## Maximum shift of a host atom and defect formation energy of point defects in crystals that contain barium

I ran SevenNet-l3i5+D3(BJ) calculations in SevenNet for 9 point defects in crystals that contain barium. The table gives their maximum shift of a host atom and defect formation energy.

```
crystal      crystal structure                               defect  max. shift of a host atom (Å)  defect formation energy (eV)
BaSrPI                     R3m     I interstitial, cell of 29 atoms                          3.795                          -1.0
BaCuB2O5                    C2     H interstitial, cell of 28 atoms                          0.705                          -0.6
Ba4Ti2PtO10               Cmce    Li interstitial, cell of 35 atoms                          0.496                          -0.9
BaIF                    P4/nmm     F interstitial, cell of 25 atoms                          0.394                          -1.8
BaZrO3        cubic perovskite    Li interstitial, cell of 41 atoms                          0.335                           0.6
BaF2                  fluorite         Ba vacancy, cell of 23 atoms                          0.279                          12.5
BaPt2S3               P4_12_12         Pt vacancy, cell of 23 atoms                          0.262                           1.5
BaClF                   P4/nmm          F vacancy, cell of 23 atoms                          0.103                           5.4
BaSrF4                    R-3m  Sr-on-Ba antisite, cell of 24 atoms                          0.101                          -0.1
```

The I interstitial in BaSrPI has the largest maximum shift of a host atom in the table, at 3.795 Å. The Sr-on-Ba antisite in BaSrF4 has the smallest, at 0.101 Å. Crystals with a larger maximum shift of a host atom mostly have a lower defect formation energy. It is a tendency, not a strict rule. The Ba vacancy in BaF2 and the Sr-on-Ba antisite in BaSrF4 go against this. The Ba vacancy in BaF2 has the larger maximum shift of a host atom, 0.279 Å against 0.101 Å. Yet its defect formation energy is higher, 12.5 eV against -0.1 eV. The H interstitial in BaCuB2O5 and the F interstitial in BaIF also go against the tendency. With 0.705 Å against 0.394 Å, the H interstitial in BaCuB2O5 has the larger maximum shift of a host atom. Its defect formation energy of -0.6 eV is still higher than the -1.8 eV of the F interstitial in BaIF.

The defects are neutral. Their energies are for atoms exchanged with the pure elements.